For 12 crystals of space group R3m, the effective electron mass, effective hole mass and mean nearest-neighbour distance were computed with CP2K using PBE+D3. The values are collected in the table below.

```
crystal  electron mass (mₑ)  hole mass (mₑ)  mean nearest-neighbour distance (Å)
ZnCdTe2                0.06             0.2                                2.701
Al2SbAs                0.09             0.2                                2.527
InAlN2                 0.12             0.3                                1.982
AlBAs2                 0.13             0.2                                2.193
GaInS2                 0.16             0.3                                2.455
ZnSiN2                 0.24             0.6                                1.783
Al4As3P                0.33             0.3                                2.431
AlB3N4                 0.46             0.9                                1.580
CuSeCN                 0.51             0.5                                1.519
Sb2Te2S                0.52             0.2                                2.935
CuCSN                  1.39             0.7                                1.477
LiBrO3                 1.75             1.3                                1.772
```

Of the crystals listed, Sb2Te2S has the largest mean nearest-neighbour distance, at 2.935 Å, and CuCSN the smallest, at 1.477 Å. A larger effective hole mass generally goes along with a smaller mean nearest-neighbour distance in this table. The tendency is not without exceptions. Thus GaInS2 has a larger effective hole mass than AlBAs2 (0.3 mₑ against 0.2 mₑ), yet its mean nearest-neighbour distance is larger: 2.455 Å compared with 2.193 Å.